**Table of outward shift of the neighbours and maximum gap near the Fermi level for zinc vacancies**

The table below lists the outward shift of the neighbours and maximum gap near the Fermi level of 15 zinc vacancies, as calculated with PBE in VASP 6.6.1.

\begin{tabular}{lrrrr}
\hline
crystal & crystal structure & defect & mean outward shift of neighbours (Å) & max. gap near the Fermi level (eV) \\
\hline
Mg5Zn2O7 & C2/m & Zn vacancy, cell of 27 atoms & 0.118 & 3.199 \\
ZnSiO3 & R32 & Zn vacancy, cell of 39 atoms & 0.061 & 3.003 \\
Mg3Zn2O5 & C2/m & Zn vacancy, cell of 29 atoms & 0.132 & 2.731 \\
HfZn2O4 & spinel & Zn vacancy, cell of 27 atoms & 0.201 & 2.692 \\
MgZnO2 & R3m & Zn vacancy, cell of 27 atoms & 0.244 & 1.956 \\
Zn2SeS & P3m1 & Zn vacancy (next to 3 S and 1 Se), +1\% biaxial strain in the (0001) plane, cell of 35 atoms & 0.001 & 1.607 \\
MgZn5O6 & R3 & Zn vacancy (site 1 of 3), cell of 23 atoms & 0.267 & 1.304 \\
Zn4TeSeS2 & Pm & Zn vacancy (site 2 of 4), cell of 31 atoms & -0.062 & 1.252 \\
ZnSe & wurtzite & Zn vacancy, +2\% biaxial strain in the (0001) plane, cell of 35 atoms & -0.044 & 1.159 \\
Zn4Te2SeS & P3m1 & Zn vacancy (next to 3 S and 1 Te), cell of 31 atoms & -0.025 & 1.119 \\
Li2ZnCdP2 & R3m & Zn vacancy, cell of 23 atoms & 0.090 & 1.019 \\
Zn2Cd2Te3Se & Pmm2 & Zn vacancy, cell of 31 atoms & -0.126 & 0.755 \\
Zn4Te3Se & R3m & Zn vacancy (site 1 of 4), cell of 31 atoms & -0.168 & 0.670 \\
Zn3TeSeS & P3m1 & Zn vacancy (next to 1 S and 3 Te), cell of 23 atoms & -0.183 & 0.515 \\
ZnHgS2 & P3m1 & Zn vacancy (site 3 of 3), cell of 35 atoms & 0.045 & 0.338 \\
\hline
\end{tabular}

The outward shifts of the neighbours range from −0.183 Å for the Zn vacancy in Zn3TeSeS to 0.267 Å for the Zn vacancy in MgZn5O6. A broad positive relation between maximum gap near the Fermi level and outward shift of the neighbours is observed: a larger maximum gap near the Fermi level mostly goes with a larger outward shift of the neighbours. Compare the Zn vacancy in ZnSiO3 and the Zn vacancy in MgZn5O6: the maximum gap near the Fermi level is larger for the Zn vacancy in ZnSiO3 (3.003 eV against 1.304 eV), whereas the outward shift of the neighbours of the Zn vacancy in ZnSiO3 is smaller (0.061 Å against 0.267 Å). This does not follow the tendency. Similarly, the results for the Zn vacancy in Zn4TeSeS2 and the Zn vacancy in ZnHgS2 do not fit the tendency. With 1.252 eV and 0.338 eV, respectively, the maximum gap near the Fermi level is larger for the Zn vacancy in Zn4TeSeS2, but the outward shift of the neighbours of the Zn vacancy in Zn4TeSeS2, −0.062 Å, is smaller than that of the Zn vacancy in ZnHgS2, 0.045 Å. The 7 crystals that contain selenium have a mean outward shift of the neighbours of −0.087 Å, against 0.145 Å for the rest.